# Crystals of three elements: elastic constant C44, shear modulus and Drude plasma energy

The elastic constant C44, shear modulus and Drude plasma energy in the following table were computed in the unnamed plane-wave code with PBEsol, for 18 crystals of three elements.

```
crystal      structure  C44 (GPa)  shear modulus (GPa)  Drude plasma energy (eV)
InAuSn    half-Heusler         16                 16.9                       6.7
La2CuAu         P4/mmm         23                 19.6                       5.1
NiIrGe          P4/nmm         10                 32.3                       3.6
TiTaGe          I4/mmm         56                 39.7                       4.1
InCu4Ag          F-43m         54                 43.7                       6.9
AlRu2W         Heusler        127                 57.6                       4.1
Cu3AgPt2          P3m1         49                 71.3                       6.9
NbVC             I-4m2         85                 71.5                       3.4
RuWN2             P3m1         58                 85.4                       4.8
Ti3Ru2Mo        P4/mmm         79                 88.7                       5.6
Ta2PtRu         I4/mmm        131                 94.6                       6.3
Hf2AlC            R-3m         86                 95.3                       4.1
Al2PtRu         P4/mmm        122                112.9                       4.8
Al2CoRu        Heusler        132                118.6                       5.7
TiMoN            I-4m2        106                121.2                       3.1
Zr3CN2          I4/mmm        151                174.6                       6.5
Mo2Si3Ge          P4mm        193                177.1                       2.3
TaW2N3           P-6m2        145                192.7                       6.1
```

On the whole, the elastic constant C44 tends to be higher where the shear modulus is higher. This does not hold for Ti3Ru2Mo and AlRu2W. Although Ti3Ru2Mo has a higher shear modulus, 88.7 GPa against 57.6 GPa, its elastic constant C44 of 79 GPa is lower than the 127 GPa of AlRu2W. A further case is TiMoN compared with Ta2PtRu. Their shear modulus values are 121.2 GPa and 94.6 GPa, so the higher shear modulus belongs to TiMoN, while their elastic constant C44 values are 106 GPa and 131 GPa, which means the elastic constant C44 of TiMoN is lower.